Density of states near the Fermi level and change in volume per atom in a set of point defects in crystals that contain indium

The table covers 18 point defects in crystals that contain indium. Its columns give the density of states near the Fermi level and change in volume per atom, computed with r2SCAN in the unnamed code.

| crystal | crystal structure | defect | DOS within 0.4 eV of the Fermi level (states/eV per atom) | change in volume (%) |
|---|---|---|---|---|
| Sc3InO | Pm-3m | P-doped, cell of 35 atoms | 0.681 | 4.155 |
| InRh | CsCl type | 25% Ni | 0.544 | -1.405 |
| LuInPd | P-62m | 11.1% Sn | 0.505 | -0.215 |
| Ti2InN | P6_3/mmc | Hf-doped, cell of 32 atoms | 0.503 | 1.183 |
| InNi | CsCl type | Cd-doped, cell of 32 atoms | 0.474 | -0.206 |
| Ca3InO | Pm-3m | 8.33% Na | 0.467 | -0.291 |
| In | I4/mmm | 3.12% Gd | 0.447 | -0.287 |
| In7Sb2As5 | C2/m | S-doped, cell of 28 atoms | 0.428 | -1.724 |
| In2Ni3Se2 | R-3m | Al-doped, cell of 28 atoms | 0.427 | 1.941 |
| InTe | rock salt | Al-doped, cell of 32 atoms | 0.426 | -0.763 |
| Ti3In3Ir2 | P-62m | Sc-doped, cell of 24 atoms | 0.419 | 1.252 |
| Zr2InN | P6_3/mmc | 25% P | 0.414 | 5.371 |
| Ga3In5Ir4 | P-43m | Cd-doped, cell of 24 atoms | 0.409 | 1.226 |
| In2NiAu | C2/m | 16.7% Pt | 0.379 | 1.458 |
| In2Ag | I4/mcm | Cu-doped, cell of 24 atoms | 0.363 | -1.596 |
| Sc3InN2 | P6_3/mmc | 6.25% P | 0.303 | 2.367 |
| BaIn9Ir2 | P6/mmm | Sn-doped, cell of 24 atoms | 0.258 | 0.546 |
| AlGaInBSb4 | Cm | Si-doped, cell of 32 atoms | 0.117 | 0.062 |

The highest density of states near the Fermi level belongs to P-doped Sc3InO, with 0.681 states/eV per atom. The lowest density of states near the Fermi level belongs to Si-doped AlGaInBSb4, with 0.117 states/eV per atom. Knowing the change in volume per atom of a crystal here does not help to guess its density of states near the Fermi level.